## Calculated ionisation energy and band gap of films that contain silicon

This table collects calculated ionisation energy and band gap for 10 films that contain silicon. The calculations were carried out in GPAW with HSE06@PBE. All structures had first been relaxed with PBEsol, and these relaxed structures were then used for the calculations.

| crystal | crystal structure | film | ionisation energy (eV) | band gap (eV) |
|---|---|---|---|---|
| SnSiO4(110) | C222_1 | 10.2 Å | 9.71 | 4.2 |
| ZrSiO4(100) | I-4m2 | 5.6 Å | 7.12 | 5.0 |
| Si2GeN4(010) | P2_1/m | 6.0 Å | 7.05 | 3.0 |
| MgSiN2(110) | – | 10 Å, Mg at the surface | 6.25 | 4.0 |
| Si2As2O(010) | Cmc2_1 | 12.6 Å | 5.32 | 1.1 |
| SiGe3(10-10) | P6_3mc | 3.4 Å, H-capped | 5.27 | 2.4 |
| Si2Ge(11-20) | P3m1 | 7.8 Å, H-capped | 5.03 | 1.9 |
| Si3Ge2Sn(010) | Imm2 | 8.1 Å, H-capped | 4.76 | 1.5 |
| Si3Ge(010) | Imm2 | 12.8 Å, H-capped | 4.74 | 1.1 |
| ZrSiC2(11-20) | R3m | 9.9 Å | 3.99 | 1.5 |

In most cases a higher ionisation energy goes with a larger band gap. Si2As2O(010) and Si2Ge(11-20) are a case where the tendency fails, since Si2As2O(010) has the higher ionisation energy (5.32 eV compared with 5.03 eV) but a band gap that is smaller (1.1 eV compared with 1.9 eV). For the 3 crystals that contain oxygen, the average band gap comes to 3.4 eV, against 2.2 eV for the remaining crystals.